Summary of ionisation energy, band gap and electron affinity in sheets that contain antimony

For 10 sheets that contain antimony, ionisation energy, band gap and electron affinity were calculated with PBE0@PBE in GPAW and are tabulated below. All crystal structures had been relaxed with PBE before these calculations.

\begin{tabular}{lrrr}
\hline
crystal & ionisation energy (eV) & band gap (eV) & electron affinity (eV) \\
\hline
BiSb5Se9 & 6.110 & 1.5 & 4.6 \\
Sb4Se5S & 6.020 & 1.5 & 4.5 \\
Sb2Se3 & 6.058 & 1.5 & 4.5 \\
BiSb5Te9 & 5.591 & 1.6 & 4.0 \\
Bi2Sb4Te3Se6 & 6.111 & 1.7 & 4.4 \\
Sb2SeS2 & 6.556 & 1.8 & 4.7 \\
Bi3SbTe2Se4 & 6.413 & 2.0 & 4.4 \\
MgSbSe3 & 6.934 & 2.6 & 4.4 \\
SbI3 & 7.022 & 3.5 & 3.5 \\
BiSbI6 & 7.144 & 3.6 & 3.5 \\
\hline
\end{tabular}

A larger electron affinity mostly goes with a smaller band gap. This does not hold for Sb2SeS2 and Sb4Se5S. Although Sb2SeS2 has the larger electron affinity (4.7 eV against 4.5 eV), its band gap of 1.8 eV is larger than the 1.5 eV of Sb4Se5S. Mean electron affinity: 4.5 eV for the 7 crystals that contain selenium, 3.7 eV for the others.